# Densities in a set of crystals of space group F-43m that contain oxygen

Using the unnamed code at the PBEsol level, I obtained the densities for 6 crystals of space group F-43m that contain oxygen, as tabulated below. Unlike the other columns, the mean atomic mass requires no calculation and is derived from the formula alone.

| crystal | mean atomic mass (u) | density (g/cm³) |
|---|---|---|
| ZnSO4 | 26.91 | 2.3 |
| KCaInWO6 | 47.38 | 6.0 |
| KCaHfSbO6 | 47.54 | 6.1 |
| BaZrNbInO6 | 53.23 | 6.4 |
| KCaHfBiO6 | 56.26 | 6.7 |
| SrEuMgWO6 | 54.37 | 7.4 |

I find the highest density for SrEuMgWO6 and the lowest for ZnSO4, at 7.4 g/cm³ and 2.3 g/cm³ respectively. In general, the density is higher where the mean atomic mass is higher, although the trend is not strict. An exception: KCaHfBiO6 has a higher mean atomic mass than SrEuMgWO6 (56.26 u against 54.37 u), yet its density of 6.7 g/cm³ is lower than the 7.4 g/cm³ of SrEuMgWO6. Density is the mean atomic mass divided by the volume per atom. Thus KCaHfBiO6, with a volume per atom of 13.9 Å³ against 12.3 Å³ for SrEuMgWO6, ends up less dense although its atoms are heavier.